What this table holds is the minimum direct gap and effective hole mass of 9 crystals that contain oxygen. None of it is measured: every value comes from r2SCAN calculations run in Quantum ESPRESSO 7.5. The crystal structures were relaxed beforehand with PBEsol, and these calculations start from those structures.

```
crystal           structure  minimum direct gap (eV)  hole mass (mₑ)
SiO2                  I-42d                    6.367           3.165
LiNbO3                  R-3                    4.444           1.819
YAlO3      cubic perovskite                    4.066           0.750
Li2TaNbO6                R3                    3.892           1.748
ZrTiO4                 Pmma                    2.779           1.801
TaVP2O10               Amm2                    2.262           1.253
Ca2NiPtO6             P-3m1                    1.346           2.446
CaZn2CdO4              Amm2                    1.232           0.737
Sr2NiPtO6             P-3m1                    1.228           2.634
```

If you run down the column, SiO2 has the largest effective hole mass at 3.165 mₑ, and CaZn2CdO4 has the smallest at 0.737 mₑ. If you try to line up the effective hole masses against the minimum direct gaps, no clear pattern comes out for these crystals. For YAlO3 and CaZn2CdO4 the effective hole mass barely differs (0.750 mₑ, 0.737 mₑ), whereas the minimum direct gap clearly does (4.066 eV, 1.232 eV).